Calculated outward shift of the neighbours and maximum shift of a host atom of sulfur vacancies

The values below are calculated, not measured. They give the outward shift of the neighbours and maximum shift of a host atom of 11 sulfur vacancies, from Stillinger-Weber runs in LAMMPS.

| crystal | crystal structure | defect | mean outward shift of neighbours (Å) | max. shift of a host atom (Å) |
|---|---|---|---|---|
| Cd5HgS6 | Cm | S vacancy (site 3 of 6), cell of 23 atoms | 0.001 | 0.00 |
| Zn3Hg2SeS4 | R3m | S vacancy (site 2 of 4), cell of 29 atoms | -0.085 | 0.11 |
| Zn2Cd2SeS3 | Pm | S vacancy (site 1 of 3), cell of 31 atoms | -0.065 | 0.10 |
| Zn3Cd4SeS6 | R3m | S vacancy (site 6 of 6), cell of 41 atoms | -0.055 | 0.07 |
| ZnCdSeS | R3m | S vacancy, cell of 27 atoms | -0.027 | 0.04 |
| Cd5Se2S3 | R3m | S vacancy (site 2 of 3), cell of 29 atoms | 0.033 | 0.04 |
| Zn2SeS | Cm | S vacancy (site 1 of 3), cell of 35 atoms | 0.020 | 0.05 |
| Zn3SeS2 | R3m | S vacancy (site 4 of 4), cell of 35 atoms | -0.017 | 0.05 |
| Zn3Cd3TeS5 | P3m1 | S vacancy (site 5 of 5), cell of 35 atoms | -0.030 | 0.03 |
| ZnS | R3m | S vacancy (site 5 of 5), cell of 29 atoms | -0.059 | 0.06 |
| ZnCd5S6 | P3m1 | S vacancy (site 3 of 6), cell of 47 atoms | -0.021 | 0.02 |

Of all crystals here, the S vacancy in Cd5Se2S3 has the largest outward shift of the neighbours. Its value is 0.033 Å. The smallest outward shift of the neighbours belongs to the S vacancy in Zn3Hg2SeS4, with -0.085 Å. In most cases, a crystal with a larger outward shift of the neighbours has a smaller maximum shift of a host atom. This is a tendency, not a law. Among the departures from this tendency is the S vacancy in Zn2SeS. Its outward shift of the neighbours of 0.020 Å exceeds the -0.030 Å of the S vacancy in Zn3Cd3TeS5, whereas its maximum shift of a host atom (0.05 Å) is larger than the 0.03 Å found for the S vacancy in Zn3Cd3TeS5.